**Volume per atom, formation energy and density for a set of crystals of space group C2/m that contain tungsten**

For 9 crystals of space group C2/m that contain tungsten, the volume per atom, formation energy and density were calculated with PET-MAD-S 1.6 using UPET. The results are given in the table. Mean atomic masses were computed from the formula of each crystal and are not results of the calculations.

```
crystal    mean atomic mass (u)  volume per atom (Å³)  formation energy (eV/atom)  density (g/cm³)
ReW4                     184.31                  15.7                      0.0224             19.5
Ta2WMo2                  147.53                  16.6                     -0.0822             14.8
WMo                      139.90                  15.9                     -0.0018             14.6
TiW2                     138.52                  16.0                     -0.1301             14.3
Nb2WMo2                  112.31                  16.7                     -0.0423             11.2
W3Mo2Si10                 68.28                  13.3                     -0.3741              8.5
NbWSi4                    64.85                  13.9                     -0.3823              7.7
Ti2WSnS8                  54.56                  20.5                     -1.0257              4.4
Ti2WSi6                   49.79                  13.7                     -0.3441              6.0
```

The volume per atom ranges from 13.3 Å³ for W3Mo2Si10 to 20.5 Å³ for Ti2WSnS8. Within this table, the mean atomic mass cannot be inferred from the volume per atom. The two show no clear trend. For the 3 crystals that contain silicon, the mean volume per atom is 13.6 Å³. For the remaining crystals it is 16.9 Å³.